The table covers 8 films that contain nickel. Its columns give the work function and surface energy. Every value comes from a calculation with r2SCAN in GPAW.

```
crystal         crystal structure    film  work function (eV)  surface energy (J/m²)
NiPdGe2(010)               Pmc2_1  12.0 Å                4.26                  1.554
HfNiSn(110)          half-Heusler  10.8 Å                4.34                  2.110
NiMo2(101)                 I4/mcm   9.2 Å                4.59                  2.884
TiNiSiGe(100)              Pmn2_1   3.8 Å                4.60                  1.302
Al2CoNi(100)                 P2_1  13.7 Å                4.60                  1.994
NbNi3(100)                   Pmmn   8.4 Å                4.79                  2.384
CoNiPdSi6(100)               Imm2   5.7 Å                4.92                  1.431
TiNi3(111)             Cu3Au type   8.2 Å                5.00                  2.388
```

Here the work function does not follow the surface energy in any clear pattern. The surface energy ranges from 1.302 J/m² for TiNiSiGe(100) to 2.884 J/m² for NiMo2(101).